# Longitudinal speed of sound, formation energy and Debye temperature across crystals that contain molybdenum

What this table holds is the longitudinal speed of sound, formation energy and Debye temperature of 18 crystals that contain molybdenum. None of it is measured: every value comes from PET-OMAD-S calculations run in UPET.

```
crystal    structure  longitudinal speed of sound (km/s)  formation energy (eV/atom)  elastic Debye temperature (K)
W2MoSn6         C222                                4.53                       0.308                          305.5
AgMo            Cmmm                                5.04                       0.470                          313.6
W6Mo            C2/m                                4.94                      −0.002                          335.7
TiMo2         I4/mmm                                5.67                      −0.172                          369.5
NbMo3           R-3m                                5.85                      −0.056                          379.4
HfMoSi          Ima2                                5.25                      −0.585                          382.5
HfMoN          I-4m2                                5.35                      −0.907                          399.8
Ru3MoGe4          R3                                5.45                      −0.272                          403.5
WMoSiC          Pmm2                                5.87                      −0.074                          404.9
Zn3MoN4       Pmc2_1                                5.61                      −0.171                          419.3
GaMo6As         Pm-3                                6.30                      −0.160                          473.1
Mo2AsP         P-6m2                                6.39                      −0.529                          477.8
HfTaMoC3        Imm2                                6.12                      −0.557                          488.0
Ta3Mo3CN5         P2                                6.89                      −0.891                          594.3
HfW2Mo3N6      P-3m1                                6.91                      −0.671                          607.7
Ti2WMoSi8       C222                                7.29                      −0.576                          608.0
Mo3PC2           R32                                7.91                      −0.193                          658.2
TiMo3C4         C2/m                                8.02                      −0.230                          674.0
```

If you run down the column, TiMo3C4 has the highest longitudinal speed of sound at 8.02 km/s, and W2MoSn6 has the lowest at 4.53 km/s. The longitudinal speed of sound and the Debye temperature go the same way on the whole, in that the higher the one, the higher the other, as a rule rather than without fail. Compare TiMo2 with HfMoN. The longitudinal speed of sound is higher for TiMo2 (5.67 km/s against 5.35 km/s), but the Debye temperature of TiMo2 is lower (369.5 K against 399.8 K).

Keep in mind that the calculations say nothing about whether each crystal can be made, and some of these exist only on paper.